# Worked example: mean nearest-neighbour distance and formation energy for crystals that contain aluminium

Below are 20 crystals that contain aluminium. Their mean nearest-neighbour distance and formation energy were computed at the SevenNet-l3i5 level with SevenNet.

```
crystal,mean nearest-neighbour distance (Å),formation energy (eV/atom)
Na6ZnAlSn (Cm),2.9711,-0.0483
Al5In2 (I4/mmm),2.9020,0.0758
TiAl (WC type),2.8652,-0.2895
Ti4Cr2AlSn (R-3m),2.6506,-0.2135
AlGa2InAs4 (Cm),2.5083,-0.3518
MnAl3Ni4 (Im-3m),2.4985,-0.5207
Al4Co15 (P4/mmm),2.4723,-0.1208
Al3InAs2P2 (Pmm2),2.4443,-0.4767
V6AlIn (Pm-3),2.4071,-0.0075
AlGaCu2S4 (I-4),2.2941,-0.7051
Zn3Al2S6 (R3),2.2809,-0.9275
Al2PbC2 (P-3m1),2.2246,0.3659
Sc2AlIn2N5 (Imm2),2.2079,-0.8214
La2ScAlO6 (P4/mmm),2.0864,-3.3051
LiAlSn2O6 (R3),1.9877,-1.9917
Zn3AlInO6 (R3m),1.9786,-1.8218
ZnAlAuO4 (R3m),1.9732,-1.3314
Sc4Al3GaO12 (R3),1.9712,-3.0487
YAl2InO6 (R32),1.9657,-2.7281
AlGaIn2O6 (Cm),1.8880,-1.9950
```

A tendency appears when we sort by the mean nearest-neighbour distance. As the mean nearest-neighbour distance becomes larger, the formation energy mostly becomes higher. AlGa2InAs4 and Al2PbC2 run against this tendency. Although AlGa2InAs4 has the larger mean nearest-neighbour distance (2.5083 Å, compared with 2.2246 Å for Al2PbC2), its formation energy of -0.3518 eV/atom is lower than the 0.3659 eV/atom of Al2PbC2. Take ZnAlAuO4 (mean nearest-neighbour distance 1.9732 Å) and Sc4Al3GaO12 (mean nearest-neighbour distance 1.9712 Å). These values are close. The formation energies, -1.3314 eV/atom and -3.0487 eV/atom, are not. The mean nearest-neighbour distance ranges from 1.8880 Å for AlGaIn2O6 to 2.9711 Å for Na6ZnAlSn. So Na6ZnAlSn has the largest value, and AlGaIn2O6 has the smallest.